# Crystals that contain arsenic: calculated volume per atom and minimum optical phonon frequency

The table below lists the volume per atom and minimum optical phonon frequency of 8 crystals that contain arsenic. All values were calculated with PBEsol in VASP 6.6.1.

| crystal | structure | volume per atom (Å³) | min. optical phonon at Γ (cm⁻¹) |
|---|---|---|---|
| GaAs | wurtzite | 22.7 | 56.87 |
| Al5SbAs2P2 | I-4m2 | 23.0 | 58.85 |
| AlAsS4 | I-4 | 23.3 | 87.80 |
| CsY2AsC | P4mm | 33.6 | 43.11 |
| Al2BAs3 | Imm2 | 19.5 | 88.78 |
| Al5GaAs2N4 | P31m | 14.0 | 120.17 |
| Cu2AsBr | P3m1 | 19.7 | 55.48 |
| SrIn2As2 | P6_3/mmc | 28.0 | 31.41 |

Among these crystals, the volume per atom is largest for CsY2AsC and smallest for Al5GaAs2N4, with values of 33.6 Å³ and 14.0 Å³ respectively. When we compare volume per atom and minimum optical phonon frequency, we find that they tend to move in opposite directions: a larger volume per atom mostly goes with a lower minimum optical phonon frequency. Not every crystal fits this picture. For AlAsS4 the volume per atom is 23.3 Å³, which is larger than the 19.7 Å³ of Cu2AsBr, but for Cu2AsBr the minimum optical phonon frequency is 55.48 cm⁻¹, and that of AlAsS4, 87.80 cm⁻¹, is higher.